**Table of Young's modulus, formation energy and Debye temperature for crystals of three elements**

This exercise uses 10 crystals of three elements. Their Young's modulus, formation energy and Debye temperature come from calculations with LDA in SIESTA.

```
crystal	Young's modulus (GPa)	formation energy (eV/atom)	elastic Debye temperature (K)
IrRuO4 (I4_1md)	259.0	-1.4646	483.4
TaNbP2 (Imm2)	304.6	-1.0848	483.9
ScNbO4 (Cmmm)	245.8	-3.5686	647.7
MgBe3O4 (Pm)	233.4	-2.9369	908.7
ZnSnAs2 (R3m)	72.5	-0.0577	254.7
Ge2SeS (P4/mmm)	126.8	-0.3326	382.8
LiGa2Co (Heusler)	156.4	-0.3556	421.5
GaInAs2 (P3m1)	84.4	-0.2422	276.7
Zr3CN (R3c)	263.7	-1.3426	525.1
HfTiB2 (P2_1/m)	435.3	-0.8452	659.4
```

The Debye temperature ranges from 254.7 K for ZnSnAs2 to 908.7 K for MgBe3O4. Sort the crystals by Debye temperature. The formation energy then mostly falls. So a higher Debye temperature tends to mean a lower formation energy. The trend fails for HfTiB2 and IrRuO4. Their Debye temperature values are 659.4 K and 483.4 K. Their formation energy values are -0.8452 eV/atom and -1.4646 eV/atom. The formation energy of HfTiB2 is higher, although its Debye temperature is higher. Take the 3 crystals that contain oxygen. Their Debye temperature is 679.9 K on average. The remaining crystals average 429.2 K.